In the following table, 6 crystals with the cubic perovskite structure that contain fluorine are compared by their band gaps. These values come from calculations with LDA in FLEUR. The crystal structures used here had been relaxed beforehand with a different method, PBE. The mean atomic mass is included for comparison. It is found from the formula rather than from the calculations.

| crystal | mean atomic mass (u) | band gap (eV) |
|---|---|---|
| KMgF3 | 24.08 | 6.63 |
| KZnF3 | 32.29 | 3.47 |
| CsCdF3 | 60.46 | 2.94 |
| RbCdF3 | 50.97 | 2.82 |
| CsPbF3 | 79.42 | 2.77 |
| RbHgF3 | 68.61 | 0.35 |

The mean atomic mass and the band gap tend to move in opposite directions, so a higher mean atomic mass usually comes with a smaller band gap. CsCdF3 and RbCdF3 go against this tendency. CsCdF3 has the higher mean atomic mass of the two (60.46 u against 50.97 u), but its band gap (2.94 eV) is larger than that of RbCdF3 (2.82 eV). The band gap ranges from 0.35 eV for RbHgF3 up to 6.63 eV for KMgF3.

In general, LDA gives band gaps smaller than those that are measured.